The table below lists the minimum direct gaps of 9 crystals of space group P3m1, which I calculated with LDA in GPAW. The structures were relaxed beforehand with rev-vdW-DF2, not with the method used here. Mean atomic mass is taken from the formula and is not an output of the runs.

```
crystal	mean atomic mass (u)	minimum direct gap (eV)
WMo2O6	52	1.2
TiSn3SeS7	59	0.2
WMo2S6	63	1.5
ZrHfSeS3	74	1.0
ZrSn2Se4S2	79	0.7
HfSnSe2S2	87	0.9
WMo2Se6	94	1.3
SnPbSeS	109	0.6
WMo2Te6	127	1.0
```

Of all entries, WMo2S6 comes out with the largest minimum direct gap (1.5 eV). The smallest minimum direct gap is that of TiSn3SeS7, at 0.2 eV. There is no clear tendency linking minimum direct gap and mean atomic mass among these entries. Going down the group in the series WMo2O6 1.2 eV, WMo2S6 1.5 eV, WMo2Se6 1.3 eV, WMo2Te6 1.0 eV, the minimum direct gap neither rises nor falls all the way. The 4 crystals that contain tin have a mean minimum direct gap of 0.6 eV, the others one of 1.2 eV.

Whether every crystal here can actually be made is not something these calculations show. Some are only known on paper.